# On the volume per atom, formation energy and band gap of crystals of space group P6_3/mmc that contain hydrogen

For 9 crystals of space group P6_3/mmc that contain hydrogen, volume per atom, formation energy and band gap were calculated with PBE in GPAW and are tabulated below. The mean atomic mass is not a calculated result but follows from the formula.

```
crystal   mean atomic mass (u)  volume per atom (Å³)  formation energy (eV/atom)  band gap (eV)
BaReH9                    30.2                10.387                       -0.28          3.830
CaHCl                     25.5                17.404                       -1.45          3.718
SrReH9                    25.7                 9.165                       -0.25          3.675
CaReH9                    21.4                 8.277                       -0.21          3.242
BaNaPdH3                  45.0                16.495                       -0.41          1.409
CaH2                      14.0                11.195                       -0.50          0.676
TiHI                      58.6                24.874                       -0.08          0.000
MnHI                      60.9                25.888                        0.02          0.000
VHI                       59.6                23.751                        0.11          0.000
```

In the series CaReH9 3.242 eV, SrReH9 3.675 eV, BaReH9 3.830 eV, the band gap increases with each step down the group. A larger band gap mostly goes with a smaller volume per atom. An exception: BaReH9 has the larger band gap (3.830 eV against 3.242 eV for CaReH9) but a larger volume per atom (10.387 Å³ against 8.277 Å³). Crystals that contain iodine (3 in all) average 0.000 eV in band gap, against 2.758 eV for the remaining ones. The band gap of CaHCl (3.718 eV) is close to that of SrReH9 (3.675 eV), while the volumes per atom differ clearly (17.404 Å³ and 9.165 Å³).